**A look at defect formation energy, maximum atomic spin moment and outward shift of the neighbours in point defects in crystals that contain cobalt**

The table below lists the defect formation energy, maximum atomic spin moment and outward shift of the neighbours of 17 point defects in crystals that contain cobalt, all calculated with PBEsol in VASP 6.6.1.

<table>
<tr><th>crystal</th><th>crystal structure</th><th>defect</th><th>defect formation energy (eV)</th><th>max. spin moment of an atom (μB)</th><th>mean outward shift of neighbours (Å)</th></tr>
<tr><td>CoPtO2</td><td>R-3m</td><td>Co-on-Pt antisite, cell of 28 atoms</td><td>0.29</td><td>0.899</td><td>-0.1</td></tr>
<tr><td>Co3Si2</td><td>P-6m2</td><td>Co vacancy (next to 5 Co and 6 Si), cell of 29 atoms</td><td>1.67</td><td>0.680</td><td>0.0</td></tr>
<tr><td>Ta2CoO6</td><td>P4_2/mnm</td><td>O vacancy (site 1 of 2), cell of 35 atoms</td><td>4.70</td><td>2.377</td><td>0.1</td></tr>
<tr><td>ScCoTe</td><td>P-43m</td><td>Co-on-Sc antisite (4-fold site), cell of 24 atoms</td><td>2.67</td><td>1.553</td><td>-0.1</td></tr>
<tr><td>CoPd</td><td>R-3m</td><td>Pd-on-Co antisite, cell of 32 atoms</td><td>-0.05</td><td>1.892</td><td>0.0</td></tr>
<tr><td>K2CoSe2O6</td><td>R-3m</td><td>O vacancy, cell of 32 atoms</td><td>2.42</td><td>2.564</td><td>-0.3</td></tr>
<tr><td>Fe6CoPt</td><td>P4/mmm</td><td>Pt vacancy, cell of 31 atoms</td><td>2.31</td><td>2.742</td><td>-0.1</td></tr>
<tr><td>Li3VCo2O6</td><td>C2/m</td><td>Li vacancy (site 2 of 2), cell of 23 atoms</td><td>1.97</td><td>1.259</td><td>0.0</td></tr>
<tr><td>CoNi</td><td>R-3m</td><td>Co vacancy, cell of 31 atoms</td><td>1.81</td><td>1.671</td><td>0.0</td></tr>
<tr><td>Zr6Al16Co7</td><td>Fm-3m</td><td>Zr-on-Co antisite (site 1 of 2), cell of 29 atoms</td><td>4.00</td><td>0.067</td><td>0.2</td></tr>
<tr><td>CoNiB</td><td>Fmmm</td><td>B vacancy, −2.4% biaxial strain in the (100) plane, cell of 23 atoms</td><td>1.61</td><td>0.995</td><td>0.0</td></tr>
<tr><td>CoCu5</td><td>R-3m</td><td>Cu-on-Co antisite, cell of 24 atoms</td><td>2.64</td><td>1.406</td><td>0.0</td></tr>
<tr><td>TiCoSb</td><td>half-Heusler</td><td>Ti vacancy, cell of 23 atoms</td><td>4.05</td><td>0.480</td><td>0.0</td></tr>
<tr><td>AlFeCo2</td><td>Heusler</td><td>Co-on-Al antisite, cell of 32 atoms</td><td>1.80</td><td>2.671</td><td>0.0</td></tr>
<tr><td>CoNi3</td><td>I4/mmm</td><td>Ni-on-Co antisite, cell of 32 atoms</td><td>-0.05</td><td>1.732</td><td>0.0</td></tr>
<tr><td>ZrCo2</td><td>cubic Laves</td><td>Co-on-Zr antisite, cell of 24 atoms</td><td>0.21</td><td>1.154</td><td>-0.1</td></tr>
<tr><td>Fe3CoB4</td><td>Amm2</td><td>Fe vacancy (site 1 of 2), cell of 23 atoms</td><td>1.89</td><td>1.008</td><td>0.0</td></tr>
</table>

In this set, the defect formation energy does not follow the outward shift of the neighbours in any obvious way.

The defects here are neutral, and their energies refer to atoms exchanged with the pure elements.